## Table of mean nearest-neighbour distance and density for crystals that contain iodine

For 10 crystals that contain iodine, the mean nearest-neighbour distance and density were calculated with MACE-MPA-0. The program used was MACE. The table below shows the results. The mean atomic mass in the table is not a result of the calculations. It follows directly from the chemical formula.

| crystal | structure | mean nearest-neighbour distance (Å) | density (g/cm³) | mean atomic mass (u) |
|---|---|---|---|---|
| CsRbHgPdI6 | I-4m2 | 3.0067 | 4.682 | 129 |
| CsI3 | Pnma | 3.1781 | 3.968 | 128 |
| KCuHgI4 | P222 | 2.7960 | 4.052 | 116 |
| RbLi2I3 | Immm | 3.0028 | 3.610 | 80 |
| CsPbIBr2 | P4/mmm | 3.2931 | 4.482 | 125 |
| Na3CuI4 | R-3m | 3.1182 | 4.226 | 80 |
| SrI2 | Pnma | 3.3422 | 4.200 | 114 |
| GaI3O9 | P6_3 | 1.8492 | 4.937 | 46 |
| EuBi2IO4 | P4/mmm | 2.4662 | 8.122 | 95 |
| Ba2NiI2Cl4 | I4/mmm | 2.6350 | 3.814 | 81 |

The density does not follow the mean nearest-neighbour distance in any clear way for these crystals. The highest density in the table belongs to EuBi2IO4 (8.122 g/cm³), and the lowest to RbLi2I3 (3.610 g/cm³).

Whether each of these crystals can be made is not something this kind of calculation can tell. Some of them exist only on paper.